For this part of the report we calculated the band gap, electron affinity and ionisation energy of 18 films that contain barium using r2SCAN in VASP 6.6.1, and the results are collected in the table. The geometries were relaxed first, using PBEsol, and then kept fixed for these calculations.

```
crystal	crystal structure	film	band gap (eV)	electron affinity (eV)	ionisation energy (eV)
Ba2Ca3Cl10(001)	–	10 Å, Ba at the surface	4.9	0.7	5.638
BaSrO2(110)	P4/mmm	10.7 Å	2.4	0.8	3.106
BaH2(001)	Pnma	11.6 Å	3.0	0.8	3.824
BaHCl(100)	–	9 Å, Ba at the surface	4.1	0.9	5.016
BaIF(100)	P4/nmm	11.5 Å	4.3	1.0	5.363
BaCl2(001)	Pnma	9.4 Å	6.0	1.2	7.175
Ba2PtH6(110)	Cmce	8.2 Å	2.3	1.5	3.833
BaSrCl4(101)	P4/mmm	16.3 Å	5.7	1.7	7.441
BaSnS2(010)	P2_1/c	12.0 Å	2.1	1.8	3.840
Ba9Sc2GaN9(0001)	–	8 Å, Sc at the surface	0.6	1.8	2.406
Ba9Al2GaN9(0001)	–	8 Å, Al at the surface	0.9	2.0	2.925
Ba3GaN3(0001)	–	8 Å, Ga at the surface	0.9	2.1	2.939
Ba2Sn(010)	Pnma	11.1 Å	0.4	2.1	2.446
BaSeO3(010)	P2_1/m	8.5 Å	4.0	2.2	6.207
Ba3ICl5(10-10)	–	14 Å, I at the surface	4.0	2.7	6.671
BaAl2Te4(100)	I422	16.9 Å	2.1	3.6	5.634
BaZn2As2(101)	I4/mmm	11.7 Å	0.7	3.9	4.639
Ba2CuP2O8(001)	–	13 Å, O at the surface	1.4	4.2	5.576
```

Of all the crystals in the table, BaCl2(001) has the largest band gap (6.0 eV) and Ba2Sn(010) the smallest (0.4 eV). Most of the time, the crystals whose band gap is larger are also the ones whose ionisation energy is higher.

One case that goes against this is BaH2(001) compared with Ba2CuP2O8(001). With a band gap of 3.0 eV against 1.4 eV, BaH2(001) has the larger band gap, but its ionisation energy of 3.824 eV is lower than the 5.576 eV of Ba2CuP2O8(001). Likewise, for BaSrO2(110) and BaZn2As2(101) the band gap is larger for BaSrO2(110) (2.4 eV against 0.7 eV), but the ionisation energy does not go along with it: 3.106 eV for BaSrO2(110) is lower than 4.639 eV for BaZn2As2(101). We split the table into the 5 crystals that contain chlorine and the others. The mean band gap is 4.9 eV for the first group and 1.9 eV for the second.